**Calculated transverse speed of sound, Poisson's ratio, mean nearest-neighbour distance and bulk modulus of crystals of two elements**

The table below lists the transverse speed of sound, Poisson's ratio, mean nearest-neighbour distance and bulk modulus of 12 crystals of two elements, all calculated with PET-OMat-S in UPET.

```
crystal   structure  transverse speed of sound (km/s)  Poisson's ratio  mean nearest-neighbour distance (Å)  bulk modulus (GPa)
MoB2         P6/mmm                             4.577             0.27                                 1.97                 281
FeSi          P2_13                             4.667             0.24                                 2.27                 218
RuSi          P2_13                             3.276             0.30                                 2.38                 192
Co3Ni    Cu3Au type                             3.255             0.27                                 2.48                 178
CrCo2        I4/mmm                             3.553             0.23                                 2.46                 169
CoRh           Cmcm                             2.974             0.27                                 2.45                 167
ThIr           Cmcm                             1.446             0.39                                 2.90                 129
SnO       rock salt                             2.215             0.35                                 2.56                  99
Si5Ge3         Pmm2                             3.960             0.21                                 2.40                  74
Tl3Ru      P4_2/mnm                             1.659             0.29                                 2.75                  67
Si3Sn5        P-43m                             2.555             0.23                                 2.68                  46
NaCl      rock salt                             2.647             0.24                                 2.85                  24
```

The transverse speed of sound ranges from 1.446 km/s for ThIr to 4.667 km/s for FeSi. If the crystals are compared in pairs, the one with the larger mean nearest-neighbour distance mostly has the lower transverse speed of sound. NaCl and SnO show that the rule can fail. The mean nearest-neighbour distance is larger for NaCl (2.85 Å) than for SnO (2.56 Å), whereas the transverse speed of sound is higher for NaCl (2.647 km/s) than for SnO (2.215 km/s).